### Results for crystals that contain copper: band gaps

For 11 crystals that contain copper, the table gives the band gaps. These are calculated values, obtained with optB88-vdW in VASP. The structures used here come from an earlier relaxation with PBE+D3(BJ). The mean atomic mass is included for reference and follows from the formula, not from any calculation.

| crystal | structure | band gap (eV) | mean atomic mass (u) |
|---|---|---|---|
| AlCuCl4 | P2/m | 1.76 | 39 |
| ScCuCl4 | P2/m | 0.52 | 42 |
| GaCuCl4 | P2/m | 0.65 | 46 |
| YCuCl4 | P2/m | 1.26 | 49 |
| CuCl | P4_2/ncm | 2.19 | 49 |
| InCuCl4 | P2/m | 0.47 | 53 |
| CuSnO2 | P4mm | 0.00 | 54 |
| CuAuO4 | Amm2 | 0.00 | 54 |
| GaCuSeS | P-6m2 | 0.00 | 61 |
| GaCuI3Br | Cm | 0.00 | 99 |
| GaCuSb2Te5 | P3m1 | 0.00 | 113 |

The mean atomic mass and the band gap tend to move in opposite directions, so a higher mean atomic mass usually comes with a smaller band gap. One exception is CuCl, with a mean atomic mass of 49 u and a band gap of 2.19 eV, compared with ScCuCl4, with a mean atomic mass of 42 u and a band gap of 0.52 eV. Its mean atomic mass is higher, but its band gap is larger. Averaged over the 6 crystals that contain chlorine, the band gap is 1.14 eV. For the rest of the table it is 0.00 eV. Not every crystal here is known to be makeable. Calculations like these cannot show that, and some of the crystals exist only on paper.